**Calculated formation energy and maximum atomic spin moment of crystals of space group R3**

Consider the 13 crystals of space group R3 in the table below, whose formation energy and maximum atomic spin moment have been obtained from PBEsol calculations run in Quantum ESPRESSO 7.5.

| crystal | formation energy (eV/atom) | max. spin moment of an atom (μB) |
|---|---|---|
| HfCdCuSnO6 | -1.8138 | 0.63 |
| TiAl3O6 | -2.9831 | 0.66 |
| V2IrRuO6 | -1.5238 | 1.19 |
| VAl2BiO6 | -2.3258 | 1.52 |
| TiMnNi2O6 | -1.7663 | 2.10 |
| TiCo2BiO6 | -1.5777 | 2.22 |
| CrAl3O6 | -2.8066 | 2.35 |
| Cr2AlCuSe6 | -0.4465 | 2.52 |
| TiFe2PbO6 | -1.7760 | 3.48 |
| InFe3O6 | -1.3765 | 3.54 |
| Ti2MnNiO6 | -2.3012 | 3.60 |
| V2MnGaO6 | -2.0520 | 3.69 |
| Al2FeBiO6 | -2.0885 | 3.77 |

No clear connection between the formation energy and the maximum atomic spin moment can be read from these values. Although the formation energy of VAl2BiO6 (-2.3258 eV/atom) is close to that of Ti2MnNiO6 (-2.3012 eV/atom), the two crystals differ clearly in maximum atomic spin moment, with 1.52 μB and 3.60 μB. The formation energy is highest for Cr2AlCuSe6, at -0.4465 eV/atom, and lowest for TiAl3O6, at -2.9831 eV/atom.